Density and mean nearest-neighbour distance of crystals of four elements

For this report, 8 crystals of four elements were studied. Their density and mean nearest-neighbour distance, as calculated with PBE in VASP, are shown in the table. The mean atomic mass in the table is not a result of the calculations. It follows directly from the formula of each crystal.

```
crystal              density (g/cm³)  mean atomic mass (u)  mean nearest-neighbour distance (Å)
Ti3V3Al2C4 (P-3m1)             4.665                 33.20                                2.175
YScAlN3 (Pmmm)                 4.763                 33.81                                2.195
HfTi2Si3C6 (Cm)                4.847                 35.88                                1.950
ZrTi2Pb3O9 (Pmm2)              7.344                 63.50                                2.024
Cu12SiGeSn2 (Fmm2)             8.397                 68.79                                2.587
Y2ZrHf2Ti3 (Fmm2)              6.998                 96.20                                2.993
Cu3Ag3Au2Sn4 (P2/m)            9.795                115.25                                2.715
HfTaZnPt (P4mm)               14.801                154.97                                2.823
```

On the whole, the mean atomic mass tends to be higher where the mean nearest-neighbour distance is larger. Ti3V3Al2C4 departs from this tendency: its mean nearest-neighbour distance is larger than that of HfTi2Si3C6 (2.175 Å against 1.950 Å), yet its mean atomic mass is lower (33.20 u against 35.88 u).

In general, PBE slightly overestimates volumes, which means the densities it gives are slightly too low.